The table below gives the effective electron mass and mean nearest-neighbour distance of 8 crystals that contain bismuth. All values were calculated with r2SCAN+D3(BJ) in the unnamed plane-wave code.

```
crystal             electron mass (mₑ)  mean nearest-neighbour distance (Å)
BiSb3Te6 (Pm)                      0.1                                3.013
Bi4Te2SeS3 (Pm)                    0.2                                2.847
BiI (C2/m)                         0.2                                3.080
Al2Bi2Te3S3 (Pm)                   0.3                                2.619
SrAgBiSe3 (P2_1/m)                 0.3                                2.849
BiTeF (P6_3mc)                     0.3                                2.692
LaAl2BiO6 (P4/nbm)                 0.6                                2.011
KZr2BiO6 (C2/m)                    1.4                                2.094
```

On the whole, a larger mean nearest-neighbour distance goes together with a smaller effective electron mass in this table. Compare BiI with BiSb3Te6. The mean nearest-neighbour distance of BiI is larger (3.080 Å against 3.013 Å), while its effective electron mass is larger (0.2 mₑ against 0.1 mₑ), contrary to the tendency. Of the crystals in the table, BiI has the largest mean nearest-neighbour distance (3.080 Å) and LaAl2BiO6 the smallest (2.011 Å).